I calculated outward shift of the neighbours and maximum shift of a host atom for 9 point defects in crystals that contain palladium with EAM, using LAMMPS. The results are collected in the table below.

| crystal | crystal structure | defect | mean outward shift of neighbours (Å) | max. shift of a host atom (Å) |
|---|---|---|---|---|
| Pd | P6_3/mmc | Pd vacancy (site 1 of 2), cell of 35 atoms | -0.025 | 0.03 |
| Fe2PdPt | I4/mmm | Pd vacancy, cell of 31 atoms | -0.064 | 0.07 |
| Au2Pd | I4/mmm | Pd vacancy, cell of 26 atoms | -0.020 | 0.03 |
| AuPd | R-3m | Pd-on-Au antisite, cell of 32 atoms | -0.010 | 0.01 |
| Pd4Pt | R-3m | Pd vacancy (next to 9 Pd and 3 Pt), cell of 34 atoms | -0.045 | 0.06 |
| AuPd2 | Immm | Pd-on-Au antisite, cell of 27 atoms | -0.007 | 0.01 |
| AuPd3 | Cu3Au type | Au vacancy, cell of 31 atoms | -0.044 | 0.04 |
| Fe6PdPt | P4/mmm | Fe vacancy (site 2 of 2), cell of 31 atoms | -0.024 | 0.11 |
| PdPt | P4/mmm | Pt-on-Pd antisite, −0.75% biaxial strain in the (001) plane, cell of 32 atoms | -0.006 | 0.01 |

The maximum shift of a host atom and the outward shift of the neighbours tend to move in opposite directions: a larger maximum shift of a host atom usually comes with a smaller outward shift of the neighbours. The Fe vacancy in Fe6PdPt and the Pd vacancy in Pd4Pt are an exception. The Fe vacancy in Fe6PdPt has the larger maximum shift of a host atom (0.11 Å against 0.06 Å). Yet its outward shift of the neighbours is larger, at -0.024 Å against -0.045 Å. Averaged over the 4 crystals that contain platinum, the maximum shift of a host atom is 0.06 Å, against 0.02 Å for the remaining ones.